This brief covers 17 crystals that contain niobium. Their quasiparticle mass enhancement and maximum lasting d-shell moment, as listed in the table, were calculated with PBEsol+DMFT in w2dynamics. The geometries were not optimised in these runs but taken from relaxations performed with r2SCAN. The calculations assume a paramagnet at 600 K. The mean atomic mass requires no calculation beyond the formula and is given for reference.

\begin{tabular}{lrrr}
\hline
crystal & mass enhancement & mean atomic mass (u) & max. lasting moment of a d shell (μB) \\
\hline
Ta5NbC3 (P31m) & 1.016 & 114.9 & 0.02 \\
NbW (Fd-3m) & 1.051 & 138.4 & 0.05 \\
TiNb2Si6 (C222) & 1.074 & 44.7 & 0.05 \\
Ta3NbC5 (Cm) & 1.008 & 77.3 & 0.06 \\
Nb2C (P-31m) & 1.087 & 65.9 & 0.06 \\
NbSiC2 (R3m) & 1.059 & 36.3 & 0.07 \\
TiNbSi2Ge2 (F222) & 1.083 & 57.0 & 0.08 \\
NbSi2 (I4/mmm) & 1.062 & 49.7 & 0.09 \\
NbAl3 (Cu3Au type) & 1.067 & 43.5 & 0.10 \\
ZrTi2NbN4 (P4/mmm) & 1.162 & 42.0 & 0.10 \\
Nb3Ni (Pm-3n) & 1.206 & 84.4 & 0.11 \\
HfNbAlN3 (P3m1) & 1.095 & 56.7 & 0.11 \\
NbAu3 (P4/mmm) & 1.101 & 171.0 & 0.13 \\
Nb3Si (Pm-3n) & 1.113 & 76.7 & 0.14 \\
ZrTaNbRu3 (P4mm) & 1.131 & 111.4 & 0.15 \\
Nb6InSn (Pm-3) & 1.141 & 98.9 & 0.20 \\
NbRuO4 (Pmn2\_1) & 1.521 & 43.0 & 0.35 \\
\hline
\end{tabular}

In terms of quasiparticle mass enhancement, NbRuO4 (1.521) and Ta3NbC5 (1.008) mark the two ends of the range. As a rule, though not without exception, the crystals with a larger quasiparticle mass enhancement also show a larger maximum lasting d-shell moment. The tendency does not hold for Nb2C and NbSi2. Although Nb2C has a larger quasiparticle mass enhancement (1.087, against 1.062 for NbSi2), its maximum lasting d-shell moment of 0.06 μB is smaller than the 0.09 μB of NbSi2.